Table of films that contain selenium: band gap and ionisation energy

With HSE06 in VASP, the band gap and ionisation energy were calculated for 16 films that contain selenium. The results are listed in the table. For the structures, an earlier relaxation with PBEsol was used.

| crystal | crystal structure | film | band gap (eV) | ionisation energy (eV) |
|---|---|---|---|---|
| ZnCd2SeS2(100) | Imm2 | 8.1 Å | 2.83 | 6.56 |
| MgZnSe2(10-10) | P6_3mc | 7.1 Å | 2.62 | 6.49 |
| Cd4Se3S(10-10) | – | 15 Å, S at the surface | 2.08 | 6.37 |
| ZnCdSe2(010) | Cm | 10.3 Å | 2.62 | 6.31 |
| Cd2HgSeS2(11-20) | P3m1 | 8.4 Å | 2.13 | 6.28 |
| ZnHgSe2(100) | – | 11 Å, Se at the surface | 1.75 | 6.04 |
| Zn2CdTe2Se(11-20) | P3m1 | 8.5 Å | 2.52 | 5.90 |
| CdHg2Se3(11-20) | P3m1 | 6.5 Å | 1.72 | 5.89 |
| Hg2TeSe(110) | Pmc2_1 | 7.7 Å | 1.28 | 5.51 |
| Li2Se(111) | antifluorite | 6.9 Å | 4.01 | 5.28 |
| Sc2Ge2Te3Se2(010) | Cm | 8.5 Å | 1.64 | 5.15 |
| PbSe(110) | rock salt | 8.6 Å | 1.63 | 5.02 |
| Pb2TeSe(11-20) | R-3m | 8.9 Å | 1.42 | 5.02 |
| SnPb2TeSe2(100) | Imm2 | 4.4 Å | 1.56 | 4.85 |
| Sn2Pb3Te3Se2(010) | Imm2 | 12.5 Å | 0.87 | 4.29 |
| SnSe(001) | rock salt | 8.9 Å | 0.53 | 4.17 |

In most cases, a higher ionisation energy goes with a larger band gap. Exceptions may occur. Cd4Se3S(10-10) is an exception. Its ionisation energy is higher than that of Li2Se(111) (6.37 eV against 5.28 eV). Yet its band gap, 2.08 eV, is smaller than that of Li2Se(111), 4.01 eV. Of these crystals, 3 contain tin. Their mean ionisation energy is 4.44 eV. For the others, it is 5.83 eV.